Electron affinity, ionisation energy and minimum direct gap across a set of films that contain nitrogen

The table covers 10 films that contain nitrogen. For each one it lists the electron affinity, ionisation energy and minimum direct gap, as calculated in SIESTA 5.4.2 with revPBE. Before these calculations, the structures had been relaxed with PBE, which is not the method used for the values here.

```
crystal,crystal structure,film,electron affinity (eV),ionisation energy (eV),minimum direct gap (eV)
YSc2N3(010),Immm,9.4 Å,2.7,2.9,0.2
YSc4N5(100),C2/m,14.1 Å,3.0,3.3,0.3
Al3GaPN3(11-20),P3m1,8.3 Å,3.6,4.4,0.8
B2PN(11-20),R3m,7.3 Å,4.7,4.9,0.9
Sc4InN5(110),I4/mmm,9.1 Å,2.6,3.5,0.9
YScInN3(11-20),P3m1,6.7 Å,2.4,3.4,1.0
Sc2AlN3(001),Immm,9.2 Å,1.8,2.8,1.1
Ca3BN3(110),P4/mmm,5.1 Å,1.1,2.4,1.3
GaN(10-10),wurtzite,5.6 Å,3.5,5.5,2.2
SiGeN2O(100),P2_1,14.5 Å,3.6,6.6,3.1
```

Of all the crystals listed, B2PN(11-20) has the largest electron affinity (4.7 eV) and Ca3BN3(110) the smallest (1.1 eV). As a rule, the crystals with a higher ionisation energy also have a larger electron affinity, though the rule is not strict. A counterexample is Sc4InN5(110), which has a higher ionisation energy than YSc4N5(100) (3.5 eV against 3.3 eV) and still an electron affinity that is smaller (2.6 eV against 3.0 eV).